**Crystals that contain beryllium: calculated band gap, mean nearest-neighbour distance and density**

The values in the table were obtained from optB86b-vdW calculations in VASP and cover the band gap, mean nearest-neighbour distance and density of 8 crystals that contain beryllium. The mean atomic mass in the table was not a result of the calculations but followed from the formula of each crystal.

| crystal | structure | mean atomic mass (u) | band gap (eV) | mean nearest-neighbour distance (Å) | density (g/cm³) |
|---|---|---|---|---|---|
| BePd | CsCl type | 57.72 | 0.00 | 2.44 | 8.57 |
| Be2SiSnP4 | I-4 | 36.09 | 0.86 | 2.23 | 3.28 |
| BeCdSeS | P3m1 | 58.11 | 0.94 | 2.30 | 4.60 |
| Be2C | antifluorite | 10.01 | 1.24 | 1.88 | 2.45 |
| BeS | NiAs type | 20.54 | 1.54 | 2.31 | 2.76 |
| BeS | zinc blende | 20.54 | 3.14 | 2.11 | 2.36 |
| BeS | P-3m1 | 20.54 | 3.56 | 2.09 | 2.17 |
| BeS | wurtzite | 20.54 | 3.67 | 2.11 | 2.36 |

Crystals with a higher density mostly had a larger mean nearest-neighbour distance as well. Be2C did not follow this tendency. Its density was higher than that of BeS (zinc blende) (2.45 g/cm³ against 2.36 g/cm³), yet its mean nearest-neighbour distance was smaller, at 1.88 Å against 2.11 Å. BePd gave the largest mean nearest-neighbour distance of all the crystals listed (2.44 Å), and Be2C gave the smallest mean nearest-neighbour distance (1.88 Å).